For 6 crystals of space group R-3m that contain oxygen, the band gaps were calculated with PBE+D3(BJ) in the unnamed code and are given in the table. No calculation lies behind the mean atomic mass. The formula fixes it.

| crystal | band gap (eV) | mean atomic mass (u) |
|---|---|---|
| LiAlO2 | 6.53 | 16 |
| SiO2 | 6.21 | 20 |
| SnO2 | 1.57 | 50 |
| Cs2Mo2PbO8 | 3.55 | 61 |
| PbO2 | 0.00 | 80 |
| Sn2SeO | 0.00 | 83 |

As a rule, a larger band gap goes with a lower mean atomic mass, though not in every case. Compare Cs2Mo2PbO8 with SnO2: band gap 3.55 eV against 1.57 eV, mean atomic mass 61 u against 50 u. The band gap of Cs2Mo2PbO8 is larger, yet its mean atomic mass is higher.

Band gaps from PBE+D3(BJ) are usually smaller than measured ones.